This table collects the bulk modulus and mean nearest-neighbour distance of 15 crystals that contain tantalum. The values come from SevenNet-l3i5 calculations carried out in SevenNet. The mean atomic mass follows directly from each formula and is not a calculated quantity. It should be kept in mind that such calculations do not establish whether these crystals can all be made. Some exist only on paper.

```json
[
  {"crystal": "TaCuAg2Te4", "structure": "P-42m", "bulk modulus (GPa)": 15.3, "mean nearest-neighbour distance (Å)": 2.661, "mean atomic mass (u)": 121.33},
  {"crystal": "LiTaO3", "structure": "Cmcm", "bulk modulus (GPa)": 63.6, "mean nearest-neighbour distance (Å)": 1.923, "mean atomic mass (u)": 47.18},
  {"crystal": "LiTaNbAgO6", "structure": "R3", "bulk modulus (GPa)": 90.3, "mean nearest-neighbour distance (Å)": 1.994, "mean atomic mass (u)": 48.47},
  {"crystal": "K2TaBiO6", "structure": "Fm-3m", "bulk modulus (GPa)": 126.2, "mean nearest-neighbour distance (Å)": 2.192, "mean atomic mass (u)": 56.41},
  {"crystal": "TaSbO4", "structure": "Cmmm", "bulk modulus (GPa)": 148.6, "mean nearest-neighbour distance (Å)": 2.047, "mean atomic mass (u)": 61.12},
  {"crystal": "Hf2Ta3MnSb2", "structure": "Pm", "bulk modulus (GPa)": 153.6, "mean nearest-neighbour distance (Å)": 2.701, "mean atomic mass (u)": 149.79},
  {"crystal": "Ta3Si2Ge4", "structure": "C222", "bulk modulus (GPa)": 155.9, "mean nearest-neighbour distance (Å)": 2.620, "mean atomic mass (u)": 98.84},
  {"crystal": "HfTa3Mn2Sb2", "structure": "Pm", "bulk modulus (GPa)": 157.3, "mean nearest-neighbour distance (Å)": 2.656, "mean atomic mass (u)": 134.34},
  {"crystal": "TiTaO4", "structure": "Pmn2_1", "bulk modulus (GPa)": 162.7, "mean nearest-neighbour distance (Å)": 1.968, "mean atomic mass (u)": 48.80},
  {"crystal": "TaAs", "structure": "NiAs type", "bulk modulus (GPa)": 173.1, "mean nearest-neighbour distance (Å)": 2.633, "mean atomic mass (u)": 127.94},
  {"crystal": "BaTaO3", "structure": "cubic perovskite", "bulk modulus (GPa)": 183.0, "mean nearest-neighbour distance (Å)": 2.236, "mean atomic mass (u)": 73.26},
  {"crystal": "LuTa2AlO8", "structure": "P2", "bulk modulus (GPa)": 183.9, "mean nearest-neighbour distance (Å)": 1.949, "mean atomic mass (u)": 57.65},
  {"crystal": "TaNbCo9Mo", "structure": "R3m", "bulk modulus (GPa)": 229.2, "mean nearest-neighbour distance (Å)": 2.480, "mean atomic mass (u)": 75.02},
  {"crystal": "TaRuO4", "structure": "Cmmm", "bulk modulus (GPa)": 251.2, "mean nearest-neighbour distance (Å)": 2.011, "mean atomic mass (u)": 57.67},
  {"crystal": "HfTa3C2N2", "structure": "P3m1", "bulk modulus (GPa)": 270.5, "mean nearest-neighbour distance (Å)": 2.255, "mean atomic mass (u)": 96.67}
]
```

The highest bulk modulus in the table belongs to HfTa3C2N2 (270.5 GPa), the lowest to TaCuAg2Te4 (15.3 GPa). The data give no clear trend of mean atomic mass with bulk modulus. With almost equal bulk moduli, 153.6 GPa for Hf2Ta3MnSb2 and 155.9 GPa for Ta3Si2Ge4, the two crystals still differ markedly in mean atomic mass: 149.79 u against 98.84 u.